In this section we turn to 6 crystals of three elements, whose birefringence, band gap and electronic permittivity were calculated with r2SCAN using the unnamed code and are set out in the table below. Unlike the other columns, the mean atomic mass requires no calculation of this kind, since it is fixed by the formula alone.

| crystal | structure | birefringence, extraordinary less ordinary index | band gap (eV) | electronic relative permittivity | mean atomic mass (u) |
|---|---|---|---|---|---|
| KTaO3 | R-3 | −0.25 | 5.08 | 3.351 | 53.61 |
| ScAl3N4 | Pm-3m | 0.00 | 2.58 | 5.961 | 22.74 |
| MgZnF4 | I4_1md | 0.02 | 5.52 | 2.172 | 27.61 |
| AlGaS5 | I-4 | −0.64 | 2.27 | 7.422 | 36.71 |
| YAlO3 | R-3c | −0.05 | 5.67 | 3.947 | 32.78 |
| ScInO3 | R3c | −0.06 | 3.51 | 4.356 | 41.55 |

The highest electronic permittivity in the table belongs to AlGaS5 and the lowest to MgZnF4, the two values being 7.422 and 2.172. The band gap broadly moves against the electronic permittivity, so that crystals whose electronic permittivity is higher tend to have a band gap that is smaller.

The tendency does not hold everywhere. Compared with KTaO3, YAlO3 has the higher electronic permittivity (3.947 against 3.351) but a band gap that is larger, 5.67 eV against 5.08 eV. A mean electronic permittivity of 5.777 is found for the 3 crystals that contain aluminium, and of 3.293 for the rest.